# The volume per atom and bulk modulus of crystals of space group Pmm2

The table below lists the volume per atom and bulk modulus of 7 crystals of space group Pmm2. All values were calculated with PBEsol in VASP.

| crystal | volume per atom (Å³) | bulk modulus (GPa) |
|---|---|---|
| RbYTeO | 32.61 | 29.1 |
| Mg3AsP | 22.74 | 50.9 |
| In6As4PN | 25.19 | 63.8 |
| Al5NiAg2 | 15.22 | 105.9 |
| GaB3SbAs3 | 16.76 | 107.6 |
| PdPtS2 | 18.35 | 130.2 |
| TaVN2 | 9.59 | 347.9 |

At 32.61 Å³, the volume per atom of RbYTeO is the largest in the table. At the other end stands TaVN2, with 9.59 Å³. The bulk modulus and the volume per atom broadly run in opposite directions. PdPtS2 and Al5NiAg2 form an exception. The bulk modulus of PdPtS2 (130.2 GPa) is higher than that of Al5NiAg2 (105.9 GPa). Even so, the volume per atom of PdPtS2 (18.35 Å³) is larger than that of Al5NiAg2 (15.22 Å³).